## Results for crystals that contain hafnium: longitudinal speed of sound, mean nearest-neighbour distance and transverse speed of sound

This section turns to 10 crystals that contain hafnium, whose longitudinal speed of sound, mean nearest-neighbour distance and transverse speed of sound were computed with PET-OMAD-S as implemented in UPET 0.3.1 and are listed in the table that follows. Unlike the other columns, the mean atomic mass is not calculated but simply follows from the formula of each crystal.

| crystal | mean atomic mass (u) | longitudinal speed of sound (km/s) | mean nearest-neighbour distance (Å) | transverse speed of sound (km/s) |
|---|---|---|---|---|
| HfTi2C2N (P-3m1) | 52 | 7.6 | 2.1680 | 4.622 |
| HfTiCN (P3m1) | 63 | 6.5 | 2.1835 | 3.706 |
| HfTiN2 (R3m) | 64 | 6.0 | 2.0129 | 3.028 |
| HfNbC2 (I4_1/amd) | 74 | 6.6 | 2.2513 | 3.830 |
| Hf4Ti2C3N3 (Pm) | 74 | 6.5 | 2.1951 | 3.923 |
| HfTiTaN3 (P3m1) | 75 | 6.2 | 2.1665 | 3.369 |
| Zr2HfAlN (Cmcm) | 80 | 5.4 | 2.3662 | 3.115 |
| Zr2Hf5N7 (C2/m) | 84 | 6.2 | 2.2344 | 3.517 |
| HfMoSi (Fmmm) | 101 | 5.3 | 2.5971 | 3.007 |
| Hf3AlN (Cmcm) | 115 | 4.6 | 2.3487 | 2.652 |

Of all the crystals listed, HfTi2C2N shows the highest longitudinal speed of sound (7.6 km/s), while the lowest longitudinal speed of sound belongs to Hf3AlN (4.6 km/s). As a rough tendency, rather than a strict rule, the longitudinal speed of sound is higher for those crystals whose transverse speed of sound is higher. Hf4Ti2C3N3 runs against this tendency: its transverse speed of sound of 3.923 km/s is higher than that of HfNbC2 (3.830 km/s), yet its longitudinal speed of sound, 6.5 km/s, is lower than the 6.6 km/s found for HfNbC2. For the 4 crystals that contain carbon, the longitudinal speed of sound averages 6.8 km/s, whereas for the remaining crystals it averages 5.6 km/s.